With PBE+D3 in CP2K 2026.2, the volume per atom and maximum zone-centre phonon frequency without LO shift were calculated for 18 crystals of two elements. The results are listed in the table.

```
crystal    structure  volume per atom (Å³)  max. phonon at Γ, no LO shift (cm⁻¹)
SnO2          rutile                 12.63                                699.88
LiAg       CsCl type                 14.87                                347.50
Li3Ag          Fm-3m                 15.44                                386.82
Sn6C5           C2/m                 15.77                                466.10
Sn3N4         P6_3/m                 17.22                                728.63
Li3Cd          Fm-3m                 17.43                                365.27
SnO           P4/nmm                 18.56                                445.19
PbO           P4/nmm                 21.17                                381.92
Ge9Sn           Imm2                 25.05                                266.85
SnSe2      CdI2 type                 26.89                                238.11
LaP        rock salt                 27.23                                176.70
SiSn            R-3m                 27.74                                440.75
CdSe     zinc blende                 28.83                                168.27
HgSe     zinc blende                 29.62                                127.94
InTe       rock salt                 30.58                                 78.32
CdTe          P6_222                 31.21                                167.00
HgTe          P3_221                 31.33                                161.85
CdTe        wurtzite                 35.35                                145.99
```

On the whole, the maximum zone-centre phonon frequency without LO shift is lower in crystals whose volume per atom is larger. The trend is not without exceptions. SnO is an exception. Its volume per atom is larger than that of LiAg (18.56 Å³ against 14.87 Å³). Yet its maximum zone-centre phonon frequency without LO shift, 445.19 cm⁻¹, is higher than that of LiAg, 347.50 cm⁻¹.

Nearly equal volume per atom does not mean equal maximum zone-centre phonon frequency without LO shift here. LaP has 27.23 Å³ and 176.70 cm⁻¹. SiSn has 27.74 Å³ and 440.75 cm⁻¹. Of all entries, the volume per atom of CdTe (wurtzite) is largest (35.35 Å³). That of SnO2 is smallest (12.63 Å³). Of these crystals, 4 contain tellurium. Their mean volume per atom is 32.12 Å³. For the others, it is 21.32 Å³.